**Computed minimum direct gaps for crystals of space group Pm that contain oxygen**

I calculated the minimum direct gaps of 16 crystals of space group Pm that contain oxygen with HSE06@PBE in GPAW, and the table below lists the results. The crystal structures had been relaxed with r2SCAN before these calculations. Unlike the other columns, the mean atomic mass is not computed but read off the formula.

```
crystal      minimum direct gap (eV)  mean atomic mass (u)
MgCdPb2O4                       3.15                 76.89
TaNbO5                          4.28                 50.55
MgCdGe2O4                       2.51                 43.25
Na2AsPH8O10                     6.40                 14.54
HfWO5                           3.33                 63.19
Lu3InO6                         3.99                 73.57
Al3InO6                         3.77                 29.18
Mg3Zn4CdO8                      3.14                 35.93
Hf2WMoO10                       2.82                 56.91
MgCdSn2O4                       1.99                 54.77
MgZnO2                          3.77                 30.42
Mg2ZnCdO4                       2.74                 36.30
ZrHf2SiO8                       4.68                 50.36
Mg3Zn5O8                        3.40                 32.99
BaCaZrHfO6                      5.54                 54.31
La3YO6                          5.76                 60.16
```

- Na2AsPH8O10 has the largest minimum direct gap in the table (6.40 eV), and MgCdSn2O4 has the smallest minimum direct gap (1.99 eV).
- The minimum direct gap does not follow the mean atomic mass in any obvious way here.
- I split the table: the 5 crystals that contain cadmium average 2.71 eV in minimum direct gap, the remaining ones 4.34 eV.
- Similar mean atomic mass, different minimum direct gap: MgCdSn2O4 has 54.77 u and 1.99 eV, BaCaZrHfO6 has 54.31 u and 5.54 eV.
- I followed one element down its group: MgCdGe2O4 2.51 eV, MgCdSn2O4 1.99 eV, MgCdPb2O4 3.15 eV. The minimum direct gap goes up at some steps and down at others.